Calculated substitution energy, density of states near the Fermi level and distance to the site's neighbours for point defects in crystals that contain tungsten

Calculations with rVV10 in the unnamed code gave the substitution energy, density of states near the Fermi level and distance to the site's neighbours of 9 point defects in crystals that contain tungsten, which are collected in the table.

| crystal | crystal structure | defect | substitution energy (eV) | DOS within 0.4 eV of the Fermi level (states/eV per atom) | mean distance to neighbours (Å) |
|---|---|---|---|---|---|
| W2N3 | P6_3/mmc | O-doped, cell of 40 atoms | -3.091 | 0.380 | 2.0890 |
| Ta2W2TeS7 | P3m1 | V-doped, cell of 48 atoms | -0.436 | 0.479 | 2.5492 |
| ReW3SeS7 | P3m1 | F-doped, cell of 36 atoms | -0.162 | 0.327 | 2.3322 |
| TaWO4 | P-6m2 | Nb-doped, cell of 24 atoms | 0.071 | 0.335 | 2.1047 |
| TaW3Te4Se4 | P3m1 | Sb-doped, cell of 36 atoms | 1.086 | 0.428 | 2.8036 |
| NbW3Se8 | P-6m2 | I-doped, cell of 36 atoms | 1.353 | 0.298 | 2.8547 |
| TaWMo2S8 | Pmm2 | I-doped, cell of 24 atoms | 1.404 | 0.282 | 2.8015 |
| NbWSe4 | P-6m2 | As-doped, cell of 24 atoms | 1.561 | 0.446 | 2.6116 |
| WMoTe4 | P2_1/m | Bi-doped, cell of 24 atoms | 1.838 | 0.450 | 3.1076 |

Of all entries, Bi-doped WMoTe4 has the largest distance to the site's neighbours (3.1076 Å) and O-doped W2N3 the smallest (2.0890 Å). The data show that a larger distance to the site's neighbours is usually found alongside a higher substitution energy. One departure from this concerns Nb-doped TaWO4 and V-doped Ta2W2TeS7. Although the substitution energy of Nb-doped TaWO4 is higher, at 0.071 eV against -0.436 eV, its distance to the site's neighbours is smaller, at 2.1047 Å against 2.5492 Å.

All defects are taken as neutral. Their energies are given for exchange of atoms with the pure elements.